The table lists the band gap, bulk modulus and longitudinal speed of sound of 9 crystals of space group Fm-3m, calculated with r2SCAN in VASP.

| crystal | band gap (eV) | bulk modulus (GPa) | longitudinal speed of sound (km/s) |
|---|---|---|---|
| SrNb2PbO6 | 0.00 | 192.4 | 6.176 |
| Ba2TiMoO6 | 0.00 | 184.4 | 7.068 |
| Ba2AlOsO6 | 0.56 | 180.9 | 6.352 |
| Sr2YFeO6 | 0.72 | 154.9 | 6.858 |
| Ba2MnWO6 | 0.95 | 137.1 | 5.583 |
| Ba2YBiO6 | 2.73 | 128.2 | 5.737 |
| Ba2AlOsS6 | 0.00 | 83.8 | 4.997 |
| Ba2AlOsSe6 | 0.00 | 67.0 | 3.937 |
| Rb2PtH6 | 4.39 | 16.1 | 2.565 |

The highest bulk modulus in the table belongs to SrNb2PbO6 (192.4 GPa), the lowest to Rb2PtH6 (16.1 GPa). Where the bulk modulus is higher, the longitudinal speed of sound is usually higher too. SrNb2PbO6 has a higher bulk modulus than Sr2YFeO6 (192.4 GPa against 154.9 GPa), yet its longitudinal speed of sound is lower: 6.176 km/s against 6.858 km/s. The 6 crystals that contain oxygen have a mean bulk modulus of 163.0 GPa, the others a mean of 55.6 GPa. Down one group, with everything else unchanged, the bulk modulus falls throughout: Ba2AlOsO6 180.9 GPa, Ba2AlOsS6 83.8 GPa, Ba2AlOsSe6 67.0 GPa.